This section records the longitudinal speed of sound and Young's modulus calculated for 10 crystals that contain bromine. All values came from PET-OMAD-S calculations carried out in UPET.

| crystal | longitudinal speed of sound (km/s) | Young's modulus (GPa) |
|---|---|---|
| CsRb3Br4 (Pm-3m) | 2.54 | 17 |
| K4BrCl3 (Pm-3m) | 3.63 | 24 |
| Rb3AgBr4 (Pm-3m) | 2.85 | 22 |
| K3AgBr4 (Pm-3m) | 2.80 | 22 |
| Na3AgBr4 (Pm-3m) | 3.36 | 34 |
| KBrO3 (R3m) | 3.36 | 34 |
| CuAg3Br4 (Pm-3m) | 3.22 | 29 |
| CsPbBr2Cl (P4/mmm) | 2.65 | 21 |
| Rb2IBrO6 (R3m) | 3.00 | 34 |
| Ba5Br8Cl2 (P4/n) | 2.88 | 27 |

The highest longitudinal speed of sound in the table was that of K4BrCl3 (3.63 km/s), and the lowest was that of CsRb3Br4 (2.54 km/s). On the whole, where the longitudinal speed of sound was higher, the Young's modulus was higher too. This tendency did not hold for K4BrCl3 and Rb2IBrO6. Although K4BrCl3 had the higher longitudinal speed of sound (3.63 km/s against 3.00 km/s), its Young's modulus of 24 GPa was lower than the 34 GPa of Rb2IBrO6. The series Na3AgBr4 3.36 km/s, K3AgBr4 2.80 km/s, Rb3AgBr4 2.85 km/s differed only in one element, taken from successive rows of the same group, yet the longitudinal speed of sound went up at some steps and down at others.